## Table of change in volume per atom and distance to the site's neighbours for point defects in crystals that contain zinc

For 12 point defects in crystals that contain zinc we calculated the change in volume per atom and distance to the site's neighbours with r2SCAN, using VASP 6.6.1, and the results are collected in the following table.

| crystal | crystal structure | defect | change in volume (%) | mean distance to neighbours (Å) |
|---|---|---|---|---|
| Zn4CdSe5 | R3m | I-doped, cell of 30 atoms | 2.878 | 2.9423 |
| KZnBi | P4/nmm | 25% Ga | 2.560 | 2.9071 |
| MgZnSe2 | P3m1 | 16.7% Sb | 3.258 | 2.7636 |
| ZnTe | zinc blende | 12.5% Ga | 2.526 | 2.7555 |
| Mg3Zn3TeSe5 | P31m | 20% Sb | 4.034 | 2.6699 |
| Zn3Hg3Te5S | P3m1 | 11.1% Cu | −1.164 | 2.5915 |
| ZnCd4Se5 | I-4m2 | 10% P | −1.407 | 2.5203 |
| ZnCdSe2 | P3m1 | Al-doped, cell of 32 atoms | 1.457 | 2.4686 |
| Cu2ZnSnS4 | I-42m | 12.5% Mn | 2.205 | 2.3970 |
| ZnS | P6_3mc | Ta-doped, cell of 36 atoms | 1.213 | 2.3922 |
| MgZnO2 | Pmmn | 12.5% Na | 0.790 | 2.2393 |
| ZnCdO2 | P3m1 | 4.17% N | 0.048 | 2.0021 |

The change in volume per atom and the distance to the site's neighbours mostly rise together here. Not every pair fits. Mg3Zn3TeSe5 with 20% Sb has a change in volume per atom of 4.034 % and KZnBi with 25% Ga one of 2.560 %, so the change in volume per atom of Mg3Zn3TeSe5 with 20% Sb is larger, but the distance to the site's neighbours of Mg3Zn3TeSe5 with 20% Sb is smaller: 2.6699 Å, compared with 2.9071 Å for KZnBi with 25% Ga. We find a further case in Cu2ZnSnS4 with 12.5% Mn and Zn3Hg3Te5S with 11.1% Cu. With 2.205 %, the change in volume per atom of Cu2ZnSnS4 with 12.5% Mn is larger than the −1.164 % of Zn3Hg3Te5S with 11.1% Cu, yet the distance to the site's neighbours of Cu2ZnSnS4 with 12.5% Mn, 2.3970 Å, is smaller than that of Zn3Hg3Te5S with 11.1% Cu, 2.5915 Å. The distance to the site's neighbours spans from 2.0021 Å for ZnCdO2 with 4.17% N to 2.9423 Å for I-doped Zn4CdSe5.